### Data: net spin moments per atom of crystals of space group Pm

Below are net spin moments per atom for 11 crystals of space group Pm. The values were computed with r2SCAN, using the unnamed plane-wave code. Structures: relaxed with PBEsol prior to these calculations. Mean atomic mass: from the formula, not from the calculations.

```
crystal      mean atomic mass (u)  net moment per atom (μB)
Fe5Ni4Pt3                      92                      1.59
CoRu                           80                      0.95
Mn2Co4WMoP4                    62                      0.76
Co8Si3Ge                       52                      0.51
Nb2Cr3Mo3N8                    46                      0.44
Zr2TaVC2N2                     58                      0.25
MgCdCu2O4                      41                      0.24
Nb2VWO8                        46                      0.21
VSiN2F2                        24                      0.17
BaSrVSbO6                      49                      0.07
Ba2VSbO6                       54                      0.07
```

As a tendency, net spin moment per atom is larger in crystals whose mean atomic mass is higher. Compare Ba2VSbO6 and Nb2Cr3Mo3N8: mean atomic mass 54 u against 46 u, net spin moment per atom 0.07 μB against 0.44 μB. Here the higher mean atomic mass comes with a net spin moment per atom that is smaller. Likewise, BaSrVSbO6 has a higher mean atomic mass than MgCdCu2O4 (49 u against 41 u) and still a smaller net spin moment per atom (0.07 μB against 0.24 μB). Crystals that contain vanadium (5 of them) average 0.15 μB in net spin moment per atom. The remaining crystals average 0.75 μB.